Listed are 15 crystals that contain phosphorus together with their transverse speed of sound, Poisson's ratio and volume per atom. The values were calculated in VASP with PBEsol.

```
crystal               transverse speed of sound (km/s)  Poisson's ratio  volume per atom (Å³)
In2SbP (R-3m)                                     1.82            0.349                 23.82
K4HgP2 (R-3m)                                     1.78            0.286                 34.90
Na3P (I4/mmm)                                     2.71            0.282                 20.63
ZrTiCo2P2 (P-4m2)                                 3.97            0.279                 14.03
GaInSbP (R3m)                                     2.45            0.273                 26.89
Al3PN2 (Imm2)                                     5.17            0.270                 13.07
ZnSiSbP (I2_12_12_1)                              2.96            0.264                 22.65
TaNbP2 (Imm2)                                     3.65            0.262                 15.50
Ta2AsP (Pc)                                       3.13            0.261                 16.27
La4P3Se (Pm-3m)                                   2.87            0.258                 26.77
AuP2 (P2_1/c)                                     2.16            0.257                 18.46
NaMgP (P4/nmm)                                    3.38            0.253                 21.10
FePI (Pmn2_1)                                     3.23            0.223                 17.38
B4As3P (P-43m)                                    5.34            0.149                 13.08
PNO (I2_12_12_1)                                  4.45            0.104                 12.61
```

The volume per atom and the transverse speed of sound tend to move in opposite directions: where the volume per atom is larger, the transverse speed of sound is mostly lower. An exception is ZnSiSbP compared with AuP2: its volume per atom is larger, 22.65 Å³ against 18.46 Å³, yet its transverse speed of sound, 2.96 km/s, is higher than the 2.16 km/s of AuP2.

The same departure is seen for GaInSbP relative to In2SbP: with 26.89 Å³ against 23.82 Å³, GaInSbP has the larger volume per atom, and yet its transverse speed of sound (2.45 km/s) is higher than that of In2SbP (1.82 km/s). Of all entries, the volume per atom is largest for K4HgP2 and smallest for PNO, the values being 34.90 Å³ and 12.61 Å³ respectively. Averaged over the 3 crystals that contain antimony, the volume per atom is 24.45 Å³. For the others it is 18.65 Å³.